This table lists 8 crystals with the zinc-blende structure. For each one it gives the effective hole mass and minimum direct gap. All values were calculated with LDA in PySCF 2.15.1. We didn't relax the structures in this step. They'd been relaxed with PBEsol before.

| crystal | hole mass (mₑ) | minimum direct gap (eV) |
|---|---|---|
| BN | 0.5 | 8.72 |
| BP | 0.3 | 3.44 |
| BAs | 0.2 | 3.34 |
| AlP | 0.3 | 3.06 |
| GaN | 0.4 | 1.73 |
| GaP | 0.2 | 1.60 |
| CdTe | 0.1 | 0.61 |
| InP | 0.1 | 0.41 |

Now compare the effective hole mass with the minimum direct gap. A larger effective hole mass mostly comes with a larger minimum direct gap. But look at GaN and BAs. GaN has the larger effective hole mass, 0.4 mₑ against 0.2 mₑ. Yet its minimum direct gap is smaller: 1.73 eV against 3.34 eV. For the minimum direct gap, the two ends are BN at 8.72 eV and InP at 0.41 eV.